### Computed lattice parameter a and density for crystals of space group Imm2 that contain tellurium

This table brings together 16 crystals of space group Imm2 that contain tellurium and their lattice parameter a and density. The numbers come from LDA calculations run in CP2K 2026.2. The mean atomic mass is included for reference and follows from the formula alone.

| crystal | a (Å) | mean atomic mass (u) | density (g/cm³) |
|---|---|---|---|
| Sn5Te2Se2S | 4.23 | 103.9 | 6.334 |
| Hg5TeSe2S2 | 4.31 | 135.3 | 8.073 |
| Cd5Te4S | 4.48 | 110.5 | 5.825 |
| Mg5TeSeS3 | 4.16 | 42.4 | 2.818 |
| CdHg2Te3 | 4.58 | 149.4 | 7.338 |
| GeBi2Te2Se2 | 5.82 | 129.1 | 7.153 |
| ZnCd2Te3 | 4.45 | 112.2 | 5.944 |
| ZnCdHgTe3 | 4.46 | 126.9 | 6.687 |
| Sc2GeTe3Se | 5.67 | 89.2 | 5.676 |
| GeSb2Te2Se2 | 5.73 | 104.2 | 6.077 |
| Sc2GeTeS3 | 5.34 | 55.2 | 4.292 |
| Hg5Te2Se2S | 4.40 | 144.8 | 8.111 |
| Sc2GeTe2Se2 | 5.51 | 82.2 | 5.504 |
| MgHg2Te2S | 4.45 | 118.8 | 6.580 |
| Hg5TeSeS3 | 4.27 | 130.6 | 7.992 |
| Cd5TeSeS3 | 4.25 | 86.5 | 5.380 |

Looking down the lattice parameter a column, the largest value belongs to GeBi2Te2Se2 (5.82 Å) and the smallest to Mg5TeSeS3 (4.16 Å). For these crystals, the lattice parameter a and the density appear to vary independently of each other. On average, the lattice parameter a is 5.61 Å for the 5 crystals that contain germanium and 4.37 Å for the rest. Hg5TeSe2S2 and Cd5TeSeS3 are almost twins in lattice parameter a (4.31 Å and 4.25 Å) but not in density, where they reach 8.073 g/cm³ and 5.380 g/cm³.

Keep in mind that LDA typically underestimates volumes a little, so the densities come out slightly high. Keep in mind that these calculations say nothing about whether every crystal here can be made, and some are known only on paper.